## Calculated elastic constant C11, maximum zone-centre phonon frequency without LO shift, elastic constant C44 and shear modulus for crystals that contain manganese

The table below lists the elastic constant C11, maximum zone-centre phonon frequency without LO shift, elastic constant C44 and shear modulus of 11 crystals that contain manganese, all calculated with MEAM in LAMMPS 22 Jul 2025.

```
crystal     structure  C11 (GPa)  max. phonon at Γ, no LO shift (cm⁻¹)  C44 (GPa)  shear modulus (GPa)
MnFe2CoNi8     P4/mmm     269.31                                301.62     102.75                   87
MnFe2Ni9        P-3m1     303.92                                308.96      73.51                   82
MnFe2Co9       P4/mmm     270.98                                278.17     108.17                   80
MnFeCo6         Fm-3m     272.13                                303.92     104.57                   79
MnNi4          I4/mmm     304.89                                303.15     100.66                   78
MnFe2       CdI2 type     259.49                                255.61      62.99                   77
Mn2FeCo9       P4/mmm     264.82                                275.03      98.82                   76
Mn3Co3Ni4        P4mm     293.15                                287.79      83.17                   71
MnFe2Ni3       P4/mmm     315.88                                266.60      75.93                   68
MnCo7          P4/mmm     216.63                                262.38     129.11                   60
Mn3Co5          Im-3m     184.27                                257.98     103.64                   33
```

Crystals with a higher maximum zone-centre phonon frequency without LO shift tend to have a higher shear modulus as well, though not in every case. The trend does not hold for MnFe2Ni3 and MnFe2. MnFe2Ni3 has a higher maximum zone-centre phonon frequency without LO shift than MnFe2 (266.60 cm⁻¹ and 255.61 cm⁻¹). Its shear modulus of 68 GPa is still lower than the 77 GPa of MnFe2. The 7 crystals that contain iron have a mean shear modulus of 78 GPa. The others average 60 GPa. The shear modulus spans from 33 GPa for Mn3Co5 up to 87 GPa for MnFe2CoNi8.